### Calculated lattice parameter c, formation energy and mean nearest-neighbour distance of crystals of the NiAs type

CP2K 2026.2 calculations with PBE+D3 provided the lattice parameter c, formation energy and mean nearest-neighbour distance of the 7 crystals of the NiAs type in the table.

| crystal | c (Å) | formation energy (eV/atom) | mean nearest-neighbour distance (Å) |
|---|---|---|---|
| CuBi | 5.1027 | 0.1438 | 2.70 |
| NaSb | 5.5771 | 0.1620 | 2.96 |
| BP | 5.0318 | 0.7064 | 2.16 |
| LaAs | 7.5477 | -1.3829 | 3.11 |
| SiC | 4.7350 | 0.4895 | 2.03 |
| GaN | 5.0921 | 0.0165 | 2.15 |
| LuS | 6.7694 | -1.9363 | 2.70 |

The mean nearest-neighbour distance and the lattice parameter c tend to increase together across the table. NaSb departs from this tendency: its mean nearest-neighbour distance is larger than that of LuS (2.96 Å against 2.70 Å), yet its lattice parameter c is smaller (5.5771 Å against 6.7694 Å). The mean nearest-neighbour distance is largest for LaAs, at 3.11 Å, and smallest for SiC, at 2.03 Å.